### Results for point defects in crystals that contain nitrogen: change in volume per atom and distance to the site's neighbours

The following table gives the change in volume per atom and distance to the site's neighbours of 10 point defects in crystals that contain nitrogen, as calculated in VASP with PBE.

```
crystal   crystal structure                      defect  change in volume (%)  mean distance to neighbours (Å)
Al2PN                   R3m                      25% Ge                 0.183                           2.3844
ZrTi5N6               P-3m1                     16.7% B                 3.309                           2.2756
Ti2CN                  R-3m                      25% Zr                 7.099                           2.2704
TaNb5N6                Pmm2                      10% Hf                 0.705                           2.2649
Sc4AlN5                R-3m  In-doped, cell of 40 atoms                 2.196                           2.2644
AlGa5N6                  Cm  Pb-doped, cell of 36 atoms                 3.456                           2.2504
TaWN2                Pmc2_1                     6.25% C                 0.154                           2.2213
AlN                wurtzite   O-doped, cell of 36 atoms                 0.998                           1.9618
Al2InN3                P3m1  Ge-doped, cell of 36 atoms                 1.286                           1.9423
AlGaB4N6               P3m1                    6.25% Si                 2.208                           1.7909
```

- At the upper end of the change in volume per atom values is Ti2CN with 25% Zr, with 7.099 %. At the lower end is TaWN2 with 6.25% C, with 0.154 %.
- No consistent pattern links the change in volume per atom to the distance to the site's neighbours here.
- Although In-doped Sc4AlN5 and AlGaB4N6 with 6.25% Si share almost the same change in volume per atom (2.196 % against 2.208 %), the distance to the site's neighbours of In-doped Sc4AlN5 is 2.2644 Å and that of AlGaB4N6 with 6.25% Si is 1.7909 Å.